Band gap, electron affinity and ionisation energy across films that contain oxygen

We look at 11 films that contain oxygen. Their band gap, electron affinity and ionisation energy were calculated with HSE06@PBE. The code was GPAW 26.7.0. Geometry: relaxed with PBEsol before the calculations shown here.

| crystal | crystal structure | film | band gap (eV) | electron affinity (eV) | ionisation energy (eV) |
|---|---|---|---|---|---|
| Zn2GeO4(110) | I-42d | 5.0 Å | 4.1 | 5.22 | 9.3 |
| Al2O3(100) | C2/m | 5.8 Å | 6.0 | 2.34 | 8.4 |
| SrSb2O6(10-11) | P-31m | 10.5 Å | 3.9 | 4.37 | 8.3 |
| HfO2(110) | I4_1/amd | 5.6 Å | 5.5 | 2.44 | 8.0 |
| SiGeO4(001) | P-42_1m | 11.1 Å | 2.8 | 5.04 | 7.8 |
| Cd2SnO4(010) | Pbam | 10.0 Å | 2.0 | 5.15 | 7.2 |
| SrHfO3(100) | I4/mcm | 5.7 Å | 5.1 | 1.42 | 6.5 |
| MgO(110) | – | 7 Å, Mg at the surface | 3.5 | 2.43 | 5.9 |
| MgO2(11-20) | R-3m | 7.9 Å | 4.2 | 1.67 | 5.9 |
| BaO(001) | rock salt | 14.0 Å | 3.3 | 0.92 | 4.3 |
| Li2CdSiO4(100) | C2/m | 19.2 Å | 3.1 | 0.81 | 3.9 |

The largest electron affinity in the table belongs to Zn2GeO4(110). The smallest belongs to Li2CdSiO4(100). Crystals with a larger electron affinity mostly have a higher ionisation energy as well. The tendency does not hold for Cd2SnO4(010) and Al2O3(100). The electron affinity is 5.15 eV for Cd2SnO4(010) and 2.34 eV for Al2O3(100). The ionisation energy is 7.2 eV for Cd2SnO4(010) and 8.4 eV for Al2O3(100), so lower for Cd2SnO4(010).